# Computed density and volume per atom for a set of elemental crystals

Listed here are 13 elemental crystals together with their density and volume per atom, as calculated in VASP at the revPBE+D3(BJ) level.

```
crystal  structure  density (g/cm³)  volume per atom (Å³)
Sb          I4/mmm              7.9                  25.5
Ni             hcp              9.4                  10.4
Ni             bcc              9.3                  10.5
Si        P6_3/mmc              2.4                  19.6
Rb             bcc              1.6                  89.4
Ti             hcp              5.0                  16.0
Cu             fcc              9.6                  11.0
W              bcc             19.5                  15.7
Pt             fcc             21.8                  14.9
S             R-3m              3.3                  16.1
Cl            Cmce              2.1                  27.6
Zn             bcc              7.7                  14.1
Ge         diamond              5.3                  22.9
```

The volume per atom and the density tend to move in opposite directions across the table. Sb and Ti run against this trend. The density of Sb is higher (7.9 g/cm³ versus 5.0 g/cm³), while its volume per atom is larger (25.5 Å³ versus 16.0 Å³). The higher density of Sb compared with Ti, despite its larger volume per atom, comes from its heavier atoms: the mean atomic mass is 122 u for Sb and 48 u for Ti. As density is mean atomic mass over volume per atom, this accounts for the difference. The highest density here belongs to Pt (21.8 g/cm³), and the lowest to Rb (1.6 g/cm³).